### Table of minimum direct gap and electron affinity for films with (001) faces

Here are minimum direct gap and electron affinity for 6 films with (001) faces. The calculations used r2SCAN+D3(BJ) and were carried out in GPAW 26.7.0. Geometries were taken from a PBE relaxation done beforehand.

| crystal | crystal structure | film | minimum direct gap (eV) | electron affinity (eV) |
|---|---|---|---|---|
| Li2CO3(001) | C2/c | 8.7 Å | 5.9 | 0.6 |
| GeO2(001) | Pbcn | 9.7 Å | 2.8 | 5.2 |
| Hg(001) | bcc | 5.7 Å | 2.1 | 3.9 |
| GaN(001) | rock salt | 8.5 Å | 2.0 | 4.3 |
| Li2InCuP2(001) | – | 7 Å, Li at the surface | 1.0 | 2.6 |
| Na2InCuP2(001) | – | 7 Å, Na at the surface | 0.5 | 1.8 |

The electron affinity does not follow the minimum direct gap in any clear way here. The electron affinity ranges from 0.6 eV for Li2CO3(001) to 5.2 eV for GeO2(001).